**Crystals that contain germanium and their elastic constant C11 and volume per atom**

For 14 crystals that contain germanium, the elastic constant C11 and volume per atom were obtained from PET-MAD-S 1.6 calculations carried out with UPET, and the results are collected in the following table.

```
crystal    structure  C11 (GPa)  volume per atom (Å³)
GeO2        P4_2/mnm      317.6                 9.315
Si4Ge5Sn       I-4m2      132.1                22.741
Ti3SiGe2    P6_3/mmc      141.3                17.105
HfNbGe2       P4/mmm      218.7                18.796
GeSnPb2C2       P3m1      127.0                21.585
NbAuGeC          R3m      148.7                17.842
VGe2B            R3m      184.1                13.927
ZnTlGe        P6_3mc       82.7                25.393
W2MoSi5Ge       I4mm      354.1                13.594
CaGa2GeTe     P6_3mc       92.1                26.197
Si4GeC          P3m1      173.9                17.133
Si4Ge7Sn3        R3m      115.0                24.461
TaWGe           P3m1      244.1                16.969
TiGe       rock salt      284.1                17.110
```

The volume per atom ranges from 9.315 Å³ for GeO2 to 26.197 Å³ for CaGa2GeTe. As a rule, those crystals whose elastic constant C11 is higher have a volume per atom that is smaller. Not every crystal fits. HfNbGe2 has a higher elastic constant C11 than Ti3SiGe2 (218.7 GPa against 141.3 GPa), but a larger volume per atom (18.796 Å³ against 17.105 Å³). A further counterexample is provided by TiGe and VGe2B. Although the elastic constant C11 of TiGe is higher (284.1 GPa against 184.1 GPa), its volume per atom is larger, at 17.110 Å³ as opposed to 13.927 Å³ for VGe2B. Calculations of this kind do not show whether all of these crystals can be made, and some of them exist only on paper.